## Calculated band gaps for crystals that contain oxygen

The rows hold 10 crystals that contain oxygen. Their band gaps are calculated values, obtained with revPBE in Quantum ESPRESSO. Before these calculations, each structure was relaxed with LDA. Mean atomic masses follow from the formulas. They are not results of the calculations. Calculated with revPBE, band gaps tend to come out smaller than in measurements. A calculation like this says nothing about synthesis. Some of these crystals exist only on paper.

| crystal | structure | band gap (eV) | mean atomic mass (u) |
|---|---|---|---|
| SnPbBi2O6 | R3 | 2.20 | 84 |
| TiPbBi2O6 | R3 | 2.01 | 77 |
| IrO2 | Pa-3 | 0.00 | 75 |
| TaO2 | Pa-3 | 0.00 | 71 |
| ZrHf2TiO8 | P-4m2 | 2.28 | 52 |
| BaCaSn2O6 | P4/mmm | 1.77 | 51 |
| BaYFeCuO5 | P4mm | 0.00 | 47 |
| MoO2 | P4_2/mnm | 0.00 | 43 |
| ZnCdNi4O8 | F-43m | 0.00 | 39 |
| LiAlO2 | R-3m | 6.92 | 16 |

No clear link between mean atomic mass and band gap appears here.